For 9 crystals that contain nickel I calculated the Fermi velocity, degree of spin polarisation near the Fermi level and density of states near the Fermi level with SCAN, using VASP 6.6.1. The results are in the table. Before these runs, the structures had already been relaxed with PBEsol. I took the mean atomic mass directly from the formula, as it did not come out of the calculations.

```
crystal	mean Fermi velocity (×10⁵ m/s)	degree of spin polarisation (%)	mean atomic mass (u)	DOS within 0.2 eV of the Fermi level (states/eV per atom)
MnNi2Si (Heusler)	5.16	24	50.1	0.512
Fe2NiPt (Pmmm)	4.74	50	91.4	0.589
FeNiPt2 (P2/m)	4.71	47	126.2	0.629
CoNiCu (I4mm)	3.96	61	60.4	0.674
FeNi3 (Pmmm)	4.07	61	58.0	0.686
MgNiAsCl (P-6m2)	2.15	51	48.3	0.801
CoNiPd2 (P-6m2)	3.76	71	82.6	0.869
Ni3Pd (R-3m)	3.31	73	70.6	1.139
Ni3Pd (P4/mmm)	3.02	72	70.6	1.179
```

Ni3Pd (R-3m) had the highest degree of spin polarisation near the Fermi level in the table (73 %), and MnNi2Si had the lowest degree of spin polarisation near the Fermi level (24 %). There was a general tendency for a higher degree of spin polarisation near the Fermi level to go with a higher density of states near the Fermi level. This did not hold for CoNiCu compared with MgNiAsCl. With a higher degree of spin polarisation near the Fermi level of 61 % against 51 %, CoNiCu still had a lower density of states near the Fermi level, 0.674 states/eV per atom against 0.801 states/eV per atom. Similar degree of spin polarisation near the Fermi level did not mean similar density of states near the Fermi level here: CoNiPd2 and Ni3Pd (P4/mmm) had 71 % and 72 %, but 0.869 states/eV per atom and 1.179 states/eV per atom.